Computed density of states near the Fermi level and net spin moment per atom of selected sheets that contain vanadium

The density of states near the Fermi level and net spin moment per atom given here for 14 sheets that contain vanadium are calculated values (PBE, GPAW).

```
crystal,DOS within 0.2 eV of the Fermi level (states/eV per atom),net moment per atom (μB)
VAsBr,1.007,0.333
VSnSe4,0.498,0.148
VPt2Se6,0.567,0.114
V2SbPSe6,0.796,0.400
Zr2VSe6,0.557,0.128
VW2SeS5,0.353,0.059
ZrTiV2S8,0.501,0.174
ZrHfVSe6,0.538,0.129
VWTeSe3,0.429,0.135
VW2Se3S3,0.325,0.078
VMoTe2Se2,0.525,0.155
Hf2VS6,0.489,0.111
VSiSnC,0.773,0.576
VSnSe3S,0.466,0.135
```

The net spin moment per atom ranges from 0.059 μB for VW2SeS5 to 0.576 μB for VSiSnC. Crystals with a larger net spin moment per atom tend to have a higher density of states near the Fermi level, although not without exception. VSnSe4 and VPt2Se6 do not follow this trend. VSnSe4 has the larger net spin moment per atom (0.148 μB against 0.114 μB), but its density of states near the Fermi level is lower (0.498 states/eV per atom against 0.567 states/eV per atom). Averaged over the 10 crystals that contain selenium, the net spin moment per atom is 0.148 μB, while the other crystals give a mean of 0.298 μB.